**Calculated effective hole mass and maximum zone-centre phonon frequency without LO shift for crystals of three elements**

This table lists the effective hole mass and maximum zone-centre phonon frequency without LO shift of 8 crystals of three elements. The values were calculated with GFN1-xTB in tblite 0.8.0.

```
crystal,structure,hole mass (mₑ),"max. phonon at Γ, no LO shift (cm⁻¹)"
Si5Ge6Sn,Pm,0.2,344
B2AsP,P-4m2,0.2,743
Si5PbN8,F-43m,0.7,833
NaAg3I4,P-43m,0.7,199
Si5PbC6,P31m,1.0,803
Si3PbC4,Pmm2,1.3,808
Si2PbN4,Imma,1.7,721
Ag5AuCl6,R3,2.0,230
```

The maximum zone-centre phonon frequency without LO shift does not show a clear connection to the effective hole mass here.